The table below collects the calculated gap between filled and empty levels and substitution energy of 6 point defects in crystals that contain carbon, obtained with HSE06 in VASP.

| crystal | crystal structure | defect | gap between filled and empty levels (eV) | substitution energy (eV) |
|---|---|---|---|---|
| SiC | zinc blende | Fe-doped, cell of 54 atoms | 2.0 | 4.230 |
| ZnCN2 | I-42d | Ge-doped, cell of 32 atoms | 3.8 | 3.399 |
| Al4C3 | R-3m | In-doped, cell of 63 atoms | 2.2 | 2.334 |
| Al6C3N2 | R-3m | P-doped, cell of 44 atoms | 0.0 | 1.474 |
| LaCO | C2/m | P-doped, cell of 24 atoms | 1.0 | 1.355 |
| LiC2O2 | C2/m | Si-doped, cell of 50 atoms | 3.0 | -0.171 |

Here the substitution energy and the gap between filled and empty levels appear to vary independently of each other. Only neutral defects are treated, and their energies are for atoms exchanged with the pure elements.